The table lists the mean nearest-neighbour distance, density and band gap of 8 crystals that contain hydrogen. All values were calculated with optB88-vdW in SIESTA.

| crystal | structure | mean nearest-neighbour distance (Å) | density (g/cm³) | band gap (eV) |
|---|---|---|---|---|
| LiH2N | P4_2/ncm | 1.318 | 1.3 | 3.391 |
| AuBiH4 | Cmmm | 1.877 | 8.5 | 0.000 |
| Mg2H2O3 | P-3m1 | 1.462 | 2.7 | 3.827 |
| H5C7 | P2_1 | 1.167 | 1.4 | 2.527 |
| ZrH2 | I4/mmm | 2.086 | 5.6 | 0.000 |
| ZnCdH2F2 | Cmmm | 1.890 | 5.0 | 1.294 |
| BaCdFeH6 | F-43m | 1.830 | 5.2 | 1.506 |
| BaH2 | Pnma | 2.665 | 4.2 | 2.992 |

As a tendency, the band gap is smaller in crystals whose density is higher. This does not hold for every pair. Mg2H2O3 does not fit the pattern when set beside LiH2N. Its density is higher (2.7 g/cm³ against 1.3 g/cm³). Its band gap is larger (3.827 eV against 3.391 eV).